Computed outward shift of the neighbours, defect formation energy and maximum gap near the Fermi level for point defects in crystals that contain tin

For 8 point defects in crystals that contain tin, the outward shift of the neighbours, defect formation energy and maximum gap near the Fermi level were calculated with PBEsol in the unnamed plane-wave code and are given in the table.

```
crystal,crystal structure,defect,mean outward shift of neighbours (Å),defect formation energy (eV),max. gap near the Fermi level (eV)
Na4SnO4,P-1,"O vacancy (site 3 of 4), cell of 35 atoms",-0.28,3.171,1.35
SnO2,Pbca,"O vacancy (site 2 of 2), cell of 47 atoms",-0.03,1.262,0.50
Ca3SnO,Pm-3m,"Sn vacancy, cell of 34 atoms",0.05,4.191,0.42
Sn3PbO4,–,"Sn vacancy (site 2 of 2), sheet, cell of 31 atoms",0.09,2.797,1.80
TiSnPb2O6,P4mm,"Sn-on-Ti antisite, cell of 40 atoms",0.09,4.870,2.49
HfSnO4,P-42_1m,"Sn vacancy, cell of 47 atoms",0.17,12.123,2.65
MgZnSn2O6,R3,"Sn vacancy (site 1 of 2), cell of 39 atoms",0.21,10.235,1.75
Cd2SnO4,Pbam,"Sn vacancy, cell of 27 atoms",0.22,11.043,0.49
```

The outward shift of the neighbours and the defect formation energy tend to rise together across the table. The Sn vacancy in Sn3PbO4 and the Sn vacancy in Ca3SnO are one exception to this tendency: the Sn vacancy in Sn3PbO4 has the larger outward shift of the neighbours (0.09 Å against 0.05 Å), yet its defect formation energy is lower (2.797 eV against 4.191 eV). The highest defect formation energy in the table belongs to the Sn vacancy in HfSnO4, at 12.123 eV, and the lowest to the O vacancy in SnO2, at 1.262 eV.

Defect energies are computed for neutral defects. The atoms involved are exchanged with the pure elements.